# Table of density, longitudinal speed of sound, Debye temperature and Poisson's ratio: crystals that contain molybdenum

Values: density, longitudinal speed of sound, Debye temperature and Poisson's ratio of 13 crystals that contain molybdenum, obtained from PET-MAD-S 1.6 calculations run in UPET 0.3.1.

```
crystal            structure  density (g/cm³)  longitudinal speed of sound (km/s)  elastic Debye temperature (K)  Poisson's ratio
NaMoO3      cubic perovskite            4.803                                 8.0                         647.59             0.28
TiTaMoSi6                 P2            6.631                                 7.4                         636.05             0.17
ReWMoO9                 P3m1            6.269                                 7.7                         596.06             0.28
W3MoSi7Ge               Pmm2            9.374                                 6.7                         586.06             0.16
Mo2SiGe3                Amm2            8.320                                 6.7                         574.45             0.15
TiNbMo2Si4              Pmm2            6.196                                 6.5                         467.86             0.31
TiWMo2Ge8                 Pm            8.799                                 5.7                         447.01             0.21
Ti3W2MoSi3              I4mm            8.517                                 5.4                         384.93             0.31
NbMo3                   R-3m            9.740                                 5.4                         383.71             0.29
Ta2Mo2CN                P2/m           12.443                                 5.5                         368.24             0.36
W4Mo3                   Fmm2           15.274                                 4.9                         359.80             0.27
TaMo3                  Fm-3m           12.026                                 5.0                         355.58             0.29
Nb4WMo3               I4/mmm           10.351                                 4.7                         311.43             0.32
```

W4Mo3 has the highest density in the table, 15.274 g/cm³, and NaMoO3 the lowest, 4.803 g/cm³. Where the density is higher, the Debye temperature tends to be lower. Compare TiTaMoSi6 and TiNbMo2Si4: the density is 6.631 g/cm³ against 6.196 g/cm³, so higher for TiTaMoSi6, but the Debye temperature of TiTaMoSi6, 636.05 K, is higher than the 467.86 K of TiNbMo2Si4.

These calculations do not show whether all of these crystals can be made. Some exist only on paper.